**Crystals that contain sulfur and their calculated band gaps**

For 12 crystals that contain sulfur, the band gaps given in the table were obtained from HSE06@PBE calculations performed with GPAW. Structural relaxation preceded these calculations and was done with PBEsol. The mean atomic mass is not a calculated result but follows directly from the chemical formula.

```
crystal           mean atomic mass (u)  band gap (eV)
Zn4Te2SeS (Pm)                   78.47          1.242
Cd3TeSeS (Imm2)                  95.98          1.268
Cd3Se2S (Cm)                     87.87          1.563
Al2In2Se3S3 (C2)                 61.67          1.618
Cd4SeS3 (Pm)                     78.10          1.827
Ag6HS2Cl (C2)                    74.78          1.863
Mg4Ta2S9 (P-3c1)                 49.84          2.088
Zn3HgS4 (Cm)                     65.62          2.297
Na6AsPS8 (P-4)                   31.27          2.731
MgZn5S6 (Pmm2)                   45.30          3.514
Li5PS4Cl2 (Amm2)                 22.07          3.797
Ca2MgSO6 (Fm-3m)                 23.25          4.916
```

Across the table, the mean atomic mass generally runs opposite to the band gap: where the band gap is larger, the mean atomic mass is usually lower. Not all pairs follow the trend. For Ag6HS2Cl, the band gap is larger than for Al2In2Se3S3 (1.863 eV against 1.618 eV), while the mean atomic mass of Ag6HS2Cl (74.78 u) is higher than that of Al2In2Se3S3 (61.67 u). Averaged over the 5 crystals that contain selenium, the band gap is 1.504 eV, compared with 3.029 eV for the others. The band gap ranges from 1.242 eV for Zn4Te2SeS to 4.916 eV for Ca2MgSO6.